Calculated density of states near the Fermi level, Fermi velocity and volume per atom for crystals that contain niobium

These 9 crystals that contain niobium are listed with their density of states near the Fermi level, Fermi velocity and volume per atom, which we calculated with LDA in VASP 6.6.1. The formula alone gives the mean atomic mass. It does not depend on the calculations.

```
crystal           DOS within 0.2 eV of the Fermi level (states/eV per atom)  mean Fermi velocity (×10⁵ m/s)  volume per atom (Å³)  mean atomic mass (u)
NbSe2 (R-3m)                                                            0.6                             4.8                  21.1                  83.6
TaNb3 (Fm-3m)                                                           1.4                             5.4                  17.2                 114.9
NbW (CsCl type)                                                         0.5                             8.8                  16.3                 138.4
NbMo3 (Immm)                                                            0.5                             7.2                  15.6                  95.2
NbAlMo2 (P4/mmm)                                                        0.9                             3.7                  15.5                  77.9
TaNbP2 (Pmm2)                                                           0.2                             3.5                  15.4                  84.0
NbWSiC (Pmm2)                                                           0.4                             4.1                  13.2                  79.2
NbB (Cmcm)                                                              0.2                             6.0                  11.1                  51.9
TiNbN2 (P-6m2)                                                          0.4                             3.8                   9.7                  42.2
```

Looking at volume per atom, the range runs from 9.7 Å³ for TiNbN2 up to 21.1 Å³ for NbSe2. As the density of states near the Fermi level goes up, the volume per atom mostly goes up with it. NbAlMo2 breaks this: its density of states near the Fermi level is higher than that of NbW, 0.9 states/eV per atom against 0.5 states/eV per atom, yet its volume per atom is smaller, 15.5 Å³ against 16.3 Å³. Keep in mind that LDA usually underestimates volumes a little. The densities are then a little too high.